# Calculated values of band gaps across crystals of space group Cm

For 20 crystals of space group Cm, the band gaps were calculated with G0W0@r2SCAN using VASP, and the results are collected in the table below. Structural relaxation was carried out separately, using r2SCAN, before the properties were calculated. The mean atomic mass column is taken from the formula rather than from the calculations.

```json
[
  {"crystal": "MgTaVO6", "band gap (eV)": 4.4, "mean atomic mass (u)": 39.1},
  {"crystal": "Zn2AlAgSe3S", "band gap (eV)": 2.6, "mean atomic mass (u)": 66.8},
  {"crystal": "Cu2HgSiSeS3", "band gap (eV)": 0.9, "mean atomic mass (u)": 66.4},
  {"crystal": "B2SbAs", "band gap (eV)": 1.3, "mean atomic mass (u)": 54.6},
  {"crystal": "LaSc3Bi2O9", "band gap (eV)": 3.2, "mean atomic mass (u)": 55.7},
  {"crystal": "LaYSc3BiO9", "band gap (eV)": 4.5, "mean atomic mass (u)": 47.7},
  {"crystal": "Si2GeSn3N8", "band gap (eV)": 2.3, "mean atomic mass (u)": 42.6},
  {"crystal": "K2TaNbO6", "band gap (eV)": 3.6, "mean atomic mass (u)": 44.8},
  {"crystal": "CaMg3Se4", "band gap (eV)": 4.3, "mean atomic mass (u)": 53.6},
  {"crystal": "LaY2Sc3O9", "band gap (eV)": 5.1, "mean atomic mass (u)": 39.7},
  {"crystal": "Cd3HgSe4", "band gap (eV)": 1.0, "mean atomic mass (u)": 106.7},
  {"crystal": "Ga2AsP", "band gap (eV)": 2.0, "mean atomic mass (u)": 61.3},
  {"crystal": "B2AsP", "band gap (eV)": 1.7, "mean atomic mass (u)": 31.9},
  {"crystal": "Zn2AlAgSeS3", "band gap (eV)": 3.0, "mean atomic mass (u)": 55.1},
  {"crystal": "HgCdSe2", "band gap (eV)": 0.5, "mean atomic mass (u)": 117.7},
  {"crystal": "Zn5Te4Se", "band gap (eV)": 2.3, "mean atomic mass (u)": 91.6},
  {"crystal": "AlIn2AsP2", "band gap (eV)": 1.8, "mean atomic mass (u)": 65.6},
  {"crystal": "Cu2HgSiSe3S", "band gap (eV)": 0.6, "mean atomic mass (u)": 78.1},
  {"crystal": "Al6Sb3As2P", "band gap (eV)": 1.5, "mean atomic mass (u)": 59.0},
  {"crystal": "GaIn2AsP2", "band gap (eV)": 1.2, "mean atomic mass (u)": 72.7}
]
```

As a rule, though not in every case, the mean atomic mass is lower where the band gap is larger. Zn2AlAgSe3S and B2SbAs go against this tendency. Zn2AlAgSe3S has the larger band gap (2.6 eV against 1.3 eV), yet its mean atomic mass is higher (66.8 u against 54.6 u).

A second departure from the trend is found for LaSc3Bi2O9 and B2AsP. Although the band gap of LaSc3Bi2O9 is larger (3.2 eV compared with 1.7 eV), its mean atomic mass is higher, at 55.7 u against 31.9 u for B2AsP. For the 5 entries that contain oxygen, the mean band gap comes to 4.2 eV. For all other entries it is 1.8 eV. The largest band gap in the table belongs to LaY2Sc3O9, at 5.1 eV, and the smallest to HgCdSe2, at 0.5 eV. These results say nothing about whether every crystal listed can actually be made. Some are known only as calculated structures.